Each row of the table is one of 8 point defects in crystals that contain cadmium. The columns hold maximum gap near the Fermi level and maximum shift of a host atom, and these were computed in Quantum ESPRESSO 7.5 with PBEsol.

| crystal | crystal structure | defect | max. gap near the Fermi level (eV) | max. shift of a host atom (Å) |
|---|---|---|---|---|
| Zn2Cd2SeS3 | Pm | S vacancy (site 3 of 3), cell of 31 atoms | 1.68 | 0.65 |
| BaCdPF | P4/nmm | Cd vacancy, cell of 31 atoms | 1.22 | 0.23 |
| ZnCd2SeS2 | P3m1 | Cd vacancy (next to 1 S and 3 Se), cell of 23 atoms | 0.93 | 0.31 |
| MgCd3Se2S2 | Cmm2 | Cd interstitial, cell of 33 atoms | 0.80 | 0.33 |
| Mg2ZnCdO4 | P4/mmm | Mg vacancy, cell of 31 atoms | 0.77 | 0.18 |
| MgCdTe2 | R3m | Cd-on-Te antisite (next to 1 Cd and 3 Mg), −2% biaxial strain in the (0001) plane, cell of 28 atoms | 0.73 | 0.41 |
| Cd5HgS6 | P3m1 | Hg-on-Cd antisite (site 4 of 5), cell of 36 atoms | 0.51 | 0.02 |
| CaCdO2 | P4/mmm | Cd-on-Ca antisite, cell of 32 atoms | 0.29 | 0.02 |

For the maximum shift of a host atom, a mean of 0.43 Å holds for the 3 crystals that contain selenium, and a mean of 0.17 Å for the others. The maximum gap near the Fermi level and the maximum shift of a host atom tend to move together. A crystal with a larger maximum gap near the Fermi level usually has a larger maximum shift of a host atom as well. The Cd vacancy in BaCdPF and the Cd-on-Te antisite in MgCdTe2 go against this tendency. The Cd vacancy in BaCdPF has the larger maximum gap near the Fermi level of the two (1.22 eV and 0.73 eV), but its maximum shift of a host atom of 0.23 Å is smaller than that of the Cd-on-Te antisite in MgCdTe2, which is 0.41 Å.